# Crystals of space group Pmm2: maximum zone-centre phonon frequency without LO shift, density and minimum optical phonon frequency

For 7 crystals of space group Pmm2, the maximum zone-centre phonon frequency without LO shift, density and minimum optical phonon frequency given here were calculated with PET-OMat-S, using UPET.

\begin{tabular}{lrrr}
\hline
crystal & max. phonon at Γ, no LO shift (cm⁻¹) & density (g/cm³) & min. optical phonon at Γ (cm⁻¹) \\
\hline
Li2AsH2Cl & 2139 & 2.12 & -1789 \\
MgInB2C2 & 1222 & 4.28 & -87 \\
TaPb2BiO6 & 810 & 8.48 & -123 \\
TaNb3N4 & 645 & 9.67 & 171 \\
Ta3NbP4 & 411 & 9.85 & 113 \\
FeCo6Pd & 300 & 9.39 & 95 \\
Zn3Ga2Pt3 & 222 & 12.50 & 34 \\
\hline
\end{tabular}

At 171 cm⁻¹, the minimum optical phonon frequency of TaNb3N4 is the highest listed here. The lowest value, -1789 cm⁻¹, is that of Li2AsH2Cl. As a rule, though with some exceptions, the crystals with the higher minimum optical phonon frequencies also have the higher densities. For TaNb3N4 (minimum optical phonon frequency 171 cm⁻¹, density 9.67 g/cm³) and Zn3Ga2Pt3 (minimum optical phonon frequency 34 cm⁻¹, density 12.50 g/cm³), the tendency fails: the higher minimum optical phonon frequency belongs to TaNb3N4, yet its density is lower. Following the usual convention, an imaginary phonon frequency is reported here with a negative sign. A structure with such a frequency is not stable in the form used for the calculation.